Crystals of space group Immm: lattice parameter b, lattice parameter a and formation energy

Below are 6 crystals of space group Immm. We calculated their lattice parameter b, lattice parameter a and formation energy with PBE+D3(BJ), using CP2K 2026.2.

| crystal | b (Å) | a (Å) | formation energy (eV/atom) |
|---|---|---|---|
| Mg2SnTe3 | 6.123 | 4.3067 | -0.62 |
| Na2LiF3 | 4.523 | 3.1203 | -2.83 |
| Sb2Te3 | 6.301 | 4.3951 | -0.01 |
| Mg2SnSe3 | 5.744 | 3.9900 | -0.94 |
| Mg2SnS3 | 5.509 | 3.7982 | -1.14 |
| NaLi2F3 | 4.359 | 2.9535 | -2.91 |

The crystals stand in one and the same order, whether you sort by lattice parameter b or by formation energy. The formation energy is highest for Sb2Te3 (-0.01 eV/atom) and lowest for NaLi2F3 (-2.91 eV/atom).